# Crystals that contain phosphorus: elastic constant C13 and Grüneisen parameter

For 14 crystals that contain phosphorus we have calculated the elastic constant C13 and Grüneisen parameter with PET-OMAD-S, using UPET, and the results are collected in the following table.

| crystal | C13 (GPa) | Grüneisen parameter at 300 K |
|---|---|---|
| Ga4AsP3 (P-4m2) | 54.79 | 0.67 |
| Al2InSbP2 (P3m1) | 39.10 | 0.55 |
| K4ZnAsP (R3m) | 7.58 | 1.29 |
| K4BeP2 (R-3m) | 7.22 | 1.30 |
| AlGaSbP (P3m1) | 32.11 | 0.58 |
| In2SbP (R3m) | 31.85 | 0.84 |
| BaNaP (P-62m) | 22.48 | 1.11 |
| AlInP2 (R3m) | 42.84 | 0.52 |
| In4SbAs2P (R3m) | 31.35 | 0.59 |
| SrP (P-62m) | 27.39 | 1.33 |
| InBP2 (P3m1) | 61.02 | 0.62 |
| Al4AsP3 (P-4m2) | 60.42 | 0.45 |
| In3AsP2 (P3m1) | 34.75 | 0.58 |
| In4BiP3 (I-42m) | 41.93 | 0.51 |

We can see a general tendency here: where the Grüneisen parameter is larger, the elastic constant C13 is mostly lower. InBP2 is one case that doesn't fit. Its Grüneisen parameter of 0.62 is larger than the 0.55 of Al2InSbP2. Its elastic constant C13 of 61.02 GPa is higher than the 39.10 GPa of Al2InSbP2. Averaging over the 7 crystals that contain indium, we obtain a Grüneisen parameter of 0.60, whereas the rest of the table gives 0.96.